We ran r2SCAN calculations in VASP on 17 point defects in crystals that contain oxygen and collected their maximum atomic spin moment, maximum gap near the Fermi level and distance to the site's neighbours in the table below.

\begin{tabular}{lrrrrr}
\hline
crystal & crystal structure & defect & max. spin moment of an atom (μB) & max. gap near the Fermi level (eV) & mean distance to neighbours (Å) \\
\hline
Zn3CdO4 & Pm & Cu-doped, cell of 32 atoms & 0.663 & 0.403 & 1.999 \\
WO3 & P-42\_1m & 4.17\% N & 0.526 & 0.563 & 1.843 \\
Mn3O4 & I4\_1/amd & 16.7\% Zn & 4.416 & 0.586 & 1.988 \\
ScInCu2O4 & P-3m1 & N-doped, cell of 32 atoms & 0.192 & 0.847 & 1.766 \\
PbTiO3 & P4mm & 16.7\% In & 0.425 & 1.015 & 2.582 \\
BiVO4 & I4\_1/a & Si-doped, cell of 24 atoms & 0.964 & 1.198 & 2.129 \\
Pb2SO5 & C2/m & 12.5\% In & 0.440 & 1.310 & 2.435 \\
SrCu2O2 & I4\_1/amd & 25\% N & 0.308 & 1.352 & 1.799 \\
Sr2ZrTiO6 & I4/m & N-doped, cell of 30 atoms & 0.531 & 2.032 & 2.074 \\
K2Al2Sb2O7 & P-3m1 & Si-doped, cell of 26 atoms & 0.236 & 2.060 & 1.652 \\
ZrO2 & Pca2\_1 & 6.25\% N & 0.554 & 2.162 & 2.173 \\
TaVO5 & P4/nmm & Ti-doped, cell of 28 atoms & 0.090 & 2.284 & 1.806 \\
Ta2O5 & C2/m & 12.5\% Sn & 0.466 & 2.432 & 1.995 \\
ScIn3O6 & R3 & Ca-doped, cell of 40 atoms & 0.078 & 2.620 & 2.313 \\
LaNbO4 & I4\_1/a & Ca-doped, cell of 24 atoms & 0.092 & 4.604 & 2.487 \\
Zr3HfO8 & P-42m & 16.7\% Y & 0.069 & 4.628 & 2.284 \\
BaWO4 & I4\_1/a & Nb-doped, cell of 24 atoms & 0.218 & 4.749 & 1.859 \\
\hline
\end{tabular}

The maximum atomic spin moment ranges from 0.069 μB for Zr3HfO8 with 16.7% Y up to 4.416 μB for Mn3O4 with 16.7% Zn. Where the maximum gap near the Fermi level is larger, the maximum atomic spin moment is usually smaller. Take ZrO2 with 6.25% N (maximum gap near the Fermi level 2.162 eV, maximum atomic spin moment 0.554 μB) and N-doped ScInCu2O4 (maximum gap near the Fermi level 0.847 eV, maximum atomic spin moment 0.192 μB). The first has the larger maximum gap near the Fermi level, but its maximum atomic spin moment is larger, which goes against the trend.